The table holds 8 point defects in crystals that contain magnesium with their maximum shift of a host atom, maximum atomic spin moment and outward shift of the neighbours, all calculated with PBEsol using Quantum ESPRESSO 7.5.

```
crystal   crystal structure                                                                  defect  max. shift of a host atom (Å)  max. spin moment of an atom (μB)  mean outward shift of neighbours (Å)
MgMn4O8                R-3m                       Mg-on-Mn antisite (site 2 of 2), cell of 26 atoms                          0.069                               2.4                                   0.1
Mg3H2Cl4             I4/mmm                              Mg vacancy (4-fold site), cell of 35 atoms                          0.430                               0.1                                   0.4
MgZn2O3               P-3m1    Zn vacancy, +3% biaxial strain in the (0001) plane, cell of 23 atoms                          0.150                               0.3                                   0.1
MgCrO4                 Cmcm                                     Mg-on-Cr antisite, cell of 36 atoms                          0.690                               0.3                                   0.0
MgZnO2                 R-3m  Mg vacancy, +2.4% biaxial strain in the (0001) plane, cell of 27 atoms                          0.196                               0.2                                   0.2
MgMnTe2                P3m1                       Mn-on-Mg antisite (site 3 of 3), cell of 36 atoms                          0.080                               4.3                                  -0.1
MgZn4O5                  Cm                              Zn vacancy (site 3 of 4), cell of 29 atoms                          0.222                               0.2                                   0.2
Mg2Ti3O8             P6_3mc                              Mg vacancy (6-fold site), cell of 25 atoms                          0.170                               0.2                                   0.1
```

I see a tendency for the outward shift of the neighbours to be smaller where the maximum atomic spin moment is larger. I note the Mg-on-Mn antisite in MgMn4O8 as an exception. Against the Mg-on-Cr antisite in MgCrO4, it has the larger maximum atomic spin moment (2.4 μB against 0.3 μB), while its outward shift of the neighbours is larger (0.1 Å against 0.0 Å).